**Crystals that contain barium, computed density, mean nearest-neighbour distance and formation energy**

For 9 crystals that contain barium, density, mean nearest-neighbour distance and formation energy were computed. The method was PBE, and the program was VASP. The table shows the results.

| crystal | structure | density (g/cm³) | mean nearest-neighbour distance (Å) | formation energy (eV/atom) |
|---|---|---|---|---|
| BaSc2NbO6 | R32 | 5.0 | 2.03 | -2.8590 |
| BaSc2SnO6 | R3 | 5.3 | 2.13 | -2.7873 |
| Ba4BiSb | Cmmm | 5.4 | 3.60 | -0.8155 |
| Ba3Mg2Bi3 | P-4m2 | 5.6 | 3.49 | -0.4637 |
| BaNiSnTe4 | I-4 | 6.1 | 2.76 | -0.5088 |
| BaCaRu2O6 | P4/mmm | 6.3 | 2.14 | -1.7245 |
| Ba3Mg2Hf3As10 | Amm2 | 6.4 | 2.69 | -0.5970 |
| BaTi2PbO6 | Fm-3m | 6.9 | 2.17 | -2.6917 |
| BaHfAu8Sb4 | C2/m | 12.2 | 2.83 | -0.1701 |

Sorted by mean nearest-neighbour distance, the crystals show a mostly rising formation energy. A crystal with a larger mean nearest-neighbour distance usually has a higher formation energy. Ba4BiSb does not follow this. Its mean nearest-neighbour distance is larger than that of BaNiSnTe4, 3.60 Å against 2.76 Å. Yet its formation energy is lower: -0.8155 eV/atom against -0.5088 eV/atom. Ba4BiSb has the largest mean nearest-neighbour distance in the table, 3.60 Å. The smallest mean nearest-neighbour distance belongs to BaSc2NbO6, with 2.03 Å.